Here we report the density, volume per atom and lattice parameter c for 6 crystals of the CdI2 type that contain oxygen, all calculated with LDA using Quantum ESPRESSO 7.5.

| crystal | density (g/cm³) | volume per atom (Å³) | c (Å) |
|---|---|---|---|
| Ag2O | 9.79 | 13.1 | 4.941 |
| Ti2O | 5.34 | 11.6 | 4.671 |
| Ge2O | 6.49 | 13.8 | 5.746 |
| Sn2O | 7.62 | 18.4 | 6.326 |
| HfO2 | 8.71 | 13.4 | 4.525 |
| PtO2 | 11.42 | 11.0 | 3.943 |

At 18.4 Å³, the volume per atom of Sn2O is the largest in the table. PtO2 sits at the other end with 11.0 Å³. The lattice parameter c and the volume per atom tend to rise together: a larger lattice parameter c usually comes with a larger volume per atom. The tendency does not hold for Ag2O and HfO2. Although Ag2O has a larger lattice parameter c (4.941 Å, against 4.525 Å for HfO2), its volume per atom of 13.1 Å³ is smaller than the 13.4 Å³ of HfO2.

The volumes here come from LDA, which usually makes them slightly smaller than measured. The densities are therefore slightly too high.